The table lists 7 crystals that contain magnesium together with their minimum direct gaps, calculated with HSE06@PBE in GPAW. The geometries on which these values rest were obtained by relaxation with r2SCAN. The mean atomic mass given in the table is not a result of the calculations but follows directly from the chemical formula.

```
crystal	structure	mean atomic mass (u)	minimum direct gap (eV)
MgInBiH6	P3m1	39.35	1.6
MgO	zinc blende	20.15	5.3
MgF2	rutile	20.77	9.5
Mg2ZnO3	P3m1	27.00	3.8
Mg4Se3S	P-6m2	45.77	3.2
BaMg3Nb2Al2O12	I4mm	32.10	3.0
MgZnCdO3	Cm	41.68	2.3
```

A larger minimum direct gap goes, as a rule, with a lower mean atomic mass. The tendency does not hold for Mg4Se3S and MgInBiH6. With a minimum direct gap of 3.2 eV, Mg4Se3S exceeds MgInBiH6 (1.6 eV), but the mean atomic mass of Mg4Se3S, 45.77 u, is higher than that of MgInBiH6, 39.35 u. The largest minimum direct gap in the table belongs to MgF2, with 9.5 eV, and the smallest to MgInBiH6, with 1.6 eV.